Comparison of crystals of space group P3m1 by calculated Poisson's ratio and minimum optical phonon frequency

The Poisson's ratio and minimum optical phonon frequency of 12 crystals of space group P3m1 are listed in the table below. All values were calculated with r2SCAN in the unnamed code.

| crystal | Poisson's ratio | min. optical phonon at Γ (cm⁻¹) |
|---|---|---|
| Al2CuAu | 0.3892 | 71 |
| MgCd5Se3S3 | 0.3643 | 23 |
| ScIn3N4 | 0.3313 | 68 |
| AlGaIn4N6 | 0.3131 | 52 |
| GaInN2 | 0.2981 | 110 |
| ZrMoN | 0.2813 | 148 |
| WMoC | 0.2782 | 160 |
| YScAlN3 | 0.2542 | 146 |
| GaAlP2 | 0.2506 | 97 |
| Al3Ga3SbAs5 | 0.2421 | 39 |
| Zr2MoC2N | 0.2382 | 114 |
| Zr3HfAl2C2 | 0.1946 | 65 |

The minimum optical phonon frequency is highest for WMoC (160 cm⁻¹) and lowest for MgCd5Se3S3 (23 cm⁻¹). A clear correlation between Poisson's ratio and minimum optical phonon frequency is not found in the present data. A mean minimum optical phonon frequency of 141 cm⁻¹ is obtained for the 3 crystals that contain molybdenum, and one of 75 cm⁻¹ for the rest. Despite almost equal Poisson's ratios, 0.2421 for Al3Ga3SbAs5 and 0.2382 for Zr2MoC2N, the two differ markedly in minimum optical phonon frequency: 39 cm⁻¹ against 114 cm⁻¹.